Table of calculated mean nearest-neighbour distance and density of states near the Fermi level for films that contain nickel

The following table summarizes the mean nearest-neighbour distance and density of states near the Fermi level calculated for 12 films that contain nickel, where every calculation used PBEsol in the unnamed code.

| crystal | crystal structure | film | mean nearest-neighbour distance (Å) | DOS within 0.2 eV of the Fermi level (states/eV per atom) |
|---|---|---|---|---|
| Co2NiSi6(100) | I4/mmm | 5.6 Å | 2.28 | 0.4 |
| NiPt3Si4(010) | P2_1/m | 3.5 Å | 2.29 | 0.4 |
| AlNiRuSi3(101) | – | 13 Å, Al at the surface | 2.32 | 0.4 |
| Al2Ni3Pt(110) | – | 12 Å, Pt at the surface | 2.43 | 0.6 |
| Al3NiRu(100) | I4mm | 6.1 Å | 2.44 | 0.5 |
| Al2NiRu(110) | P4/mmm | 8.4 Å | 2.48 | 0.5 |
| Al2NiPt(100) | I4/mmm | 8.3 Å | 2.49 | 0.4 |
| NiRu(110) | P4/mmm | 10.9 Å | 2.50 | 1.5 |
| Ni3Sn2(100) | Pnma | 10.6 Å | 2.51 | 0.7 |
| Zn4CoNiPt2(110) | – | 9 Å, Co at the surface | 2.52 | 0.7 |
| Ni2Ag3(100) | C2/m | 3.8 Å | 2.56 | 1.2 |
| ThInNi(10-10) | P-62m | 6.3 Å | 2.73 | 1.1 |

The mean nearest-neighbour distance ranges from 2.28 Å for Co2NiSi6(100) to 2.73 Å for ThInNi(10-10). A larger mean nearest-neighbour distance is mostly found in crystals whose density of states near the Fermi level is also higher. For Al2Ni3Pt(110) and Al2NiPt(100) the tendency does not hold. With 0.6 states/eV per atom, the density of states near the Fermi level of Al2Ni3Pt(110) is higher than the 0.4 states/eV per atom of Al2NiPt(100), yet its mean nearest-neighbour distance, 2.43 Å, is smaller than 2.49 Å.